Crystals of space group Cmmm that contain tungsten compared by degree of spin polarisation near the Fermi level and net spin moment per atom

Calculations with PBEsol in GPAW 26.7.0 provide the degree of spin polarisation near the Fermi level and net spin moment per atom of the 6 crystals of space group Cmmm that contain tungsten shown in the table below. The column of mean atomic mass is obtained from the formula of each crystal rather than from the calculations.

| crystal | mean atomic mass (u) | degree of spin polarisation (%) | net moment per atom (μB) |
|---|---|---|---|
| CoW5 | 163.02 | 18 | 0.27 |
| MnW | 119.39 | 40 | 0.61 |
| VWSe4 | 91.78 | 10 | 0.06 |
| MnWMoB2 | 71.27 | 12 | 0.40 |
| MnWO4 | 50.46 | 32 | 0.70 |
| VWO4 | 49.80 | 16 | 0.27 |

As a rule, though with some exceptions, the crystals with a larger net spin moment per atom are also those with a higher degree of spin polarisation near the Fermi level. MnWMoB2 departs from this trend. Its net spin moment per atom is larger than that of CoW5 (0.40 μB against 0.27 μB), yet its degree of spin polarisation near the Fermi level is lower (12 % against 18 %).